This table gives the mean nearest-neighbour distance and band gap of 8 single layers as calculated with r2SCAN in GPAW 26.7.0.

| crystal | mean nearest-neighbour distance (Å) | band gap (eV) |
|---|---|---|
| YTeCl | 2.90 | 2.20 |
| Y2TeSe2 | 2.89 | 1.60 |
| GeBiAsSe4 | 2.71 | 0.18 |
| Mo4Te2Se5S | 2.53 | 1.42 |
| TaSnSeS3 | 2.49 | 0.00 |
| ReWSe3S | 2.46 | 0.00 |
| Ga4TeS3 | 2.39 | 1.94 |
| GaP | 2.26 | 1.79 |

The 5 crystals that contain selenium have a mean band gap of 0.64 eV, the others one of 1.98 eV. In these data the band gap does not follow the mean nearest-neighbour distance in any evident way.